For 13 crystals of two elements, the table lists density of states near the Fermi level and Fermi velocity as calculated at the MS2 level in GPAW 26.7.0. Before these calculations, I relaxed all structures with PBEsol. The mean atomic mass is not a calculated result but follows directly from the formula.

```
crystal             mean atomic mass (u)  DOS within 0.2 eV of the Fermi level (states/eV per atom)  mean Fermi velocity (×10⁵ m/s)
TaGe (NiAs type)                     127                                                      0.477                            5.38
SrLa (CsCl type)                     113                                                      1.596                            2.70
SrLa (R-3m)                          113                                                      1.717                            2.60
Co2W (P-3m1)                         101                                                      0.667                            4.59
GeSb (rock salt)                      97                                                      0.483                           14.70
TaCo3 (Cu3Au type)                    89                                                      0.556                            3.21
TiTe (NiAs type)                      88                                                      0.566                            2.60
ZrCu (CsCl type)                      77                                                      1.375                            2.90
InSi (I-4m2)                          71                                                      0.438                           10.57
CrSe (NiAs type)                      65                                                      0.565                            3.77
MoP (WC type)                         63                                                      0.373                            6.38
NbC (WC type)                         52                                                      0.808                            3.67
Fe3Si (Fm-3m)                         49                                                      0.671                            1.62
```

GeSb has the highest Fermi velocity in the table, at 14.70 ×10⁵ m/s, and Fe3Si the lowest, at 1.62 ×10⁵ m/s. Crystals with a higher Fermi velocity mostly have a lower density of states near the Fermi level. SrLa (CsCl type) and Fe3Si go against this: SrLa (CsCl type) has the higher Fermi velocity of the two (2.70 ×10⁵ m/s against 1.62 ×10⁵ m/s), yet its density of states near the Fermi level is higher (1.596 states/eV per atom against 0.671 states/eV per atom).